I calculated the minimum optical phonon frequency and isotopically pure lattice thermal conductivity at 300 K of 6 crystals of space group P-3m1 with PBEsol in VASP 6.6.1, and the table below lists the results.

```json
[
  {"crystal": "Sc2AlN3", "min. optical phonon at Γ (cm⁻¹)": 186, "lattice thermal conductivity at 300 K, single isotopes (W/(m K))": 23},
  {"crystal": "SrZn2P2", "min. optical phonon at Γ (cm⁻¹)": 81, "lattice thermal conductivity at 300 K, single isotopes (W/(m K))": 9},
  {"crystal": "Sr2CaSe3", "min. optical phonon at Γ (cm⁻¹)": 80, "lattice thermal conductivity at 300 K, single isotopes (W/(m K))": 8},
  {"crystal": "K2PdC2", "min. optical phonon at Γ (cm⁻¹)": 53, "lattice thermal conductivity at 300 K, single isotopes (W/(m K))": 7},
  {"crystal": "Sr2CaTe3", "min. optical phonon at Γ (cm⁻¹)": 66, "lattice thermal conductivity at 300 K, single isotopes (W/(m K))": 6},
  {"crystal": "BaMg2Bi2", "min. optical phonon at Γ (cm⁻¹)": 51, "lattice thermal conductivity at 300 K, single isotopes (W/(m K))": 5}
]
```

As a rule, a higher minimum optical phonon frequency goes with a higher isotopically pure lattice thermal conductivity at 300 K in this table. Compare Sr2CaTe3 with K2PdC2: the first has the higher minimum optical phonon frequency (66 cm⁻¹ against 53 cm⁻¹) and still the lower isotopically pure lattice thermal conductivity at 300 K (6 W/(m K) against 7 W/(m K)). Sc2AlN3 has the highest minimum optical phonon frequency in the table, 186 cm⁻¹, and BaMg2Bi2 the lowest, 51 cm⁻¹.